The distance to the site's neighbours, change in volume per atom and substitution energy in this table came from PET-OMat-S+D3(BJ) calculations run in UPET 0.3.1, one for each of the 14 point defects in crystals that contain sulfur.

```
crystal    crystal structure                      defect  mean distance to neighbours (Å)  change in volume (%)  substitution energy (eV)
Sn2SeS3                 P3m1  Al-doped, cell of 24 atoms                            2.479                 -2.71                    -0.675
CdS              zinc blende  Cr-doped, cell of 32 atoms                            2.355                 -1.49                     0.960
WMo3Se3S5                 Pm  As-doped, cell of 24 atoms                            2.567                 -0.78                     1.101
Ga3InSe3S               P3m1  Hg-doped, cell of 32 atoms                            2.593                 -0.69                     1.148
MgZn3SeS3                R3m  Cu-doped, cell of 32 atoms                            2.312                 -0.56                     1.599
TiSn2S6                P-3m1   V-doped, cell of 36 atoms                            2.420                 -0.39                     1.849
W4Te3S5                 P3m1  Nb-doped, cell of 36 atoms                            2.481                  0.12                    -1.170
WMoSe2S2               P-6m2  Sc-doped, cell of 24 atoms                            2.499                  0.77                    -0.433
Sn4SeS7                   Pm  Bi-doped, cell of 24 atoms                            2.736                  1.14                     1.200
Sb2Te2S                  R3m  Cl-doped, cell of 35 atoms                            2.991                  1.64                    -0.863
Zr2HfS6                P-3m1  Bi-doped, cell of 36 atoms                            2.687                  1.82                     4.924
ZrSnS4                  P3m1   I-doped, cell of 36 atoms                            3.012                  1.87                     0.322
W2SeS3                  P3m1  Te-doped, cell of 24 atoms                            2.706                  3.34                     1.408
CuInS2                 I-42d  Pb-doped, cell of 32 atoms                            2.780                  4.77                     1.240
```

When we lined up change in volume per atom against distance to the site's neighbours, the crystals with a larger change in volume per atom mostly had a larger distance to the site's neighbours too, though not in every case. An exception we marked was Cu-doped MgZn3SeS3. Its change in volume per atom of -0.56 % was larger than the -2.71 % of Al-doped Sn2SeS3, but its distance to the site's neighbours of 2.312 Å came out smaller than the 2.479 Å of Al-doped Sn2SeS3. Another case like that was V-doped TiSn2S6 versus As-doped WMo3Se3S5. The change in volume per atom of V-doped TiSn2S6 came out at -0.39 % and that of As-doped WMo3Se3S5 at -0.78 %, so V-doped TiSn2S6 was ahead there, but the distance to the site's neighbours of V-doped TiSn2S6 was smaller at 2.420 Å, compared with 2.567 Å for As-doped WMo3Se3S5. Looking down the change in volume per atom column, Pb-doped CuInS2 came out on top with 4.77 %, while Al-doped Sn2SeS3 was at the other end with -2.71 %.

The defect energies were for neutral defects, with atoms exchanged with the pure elements.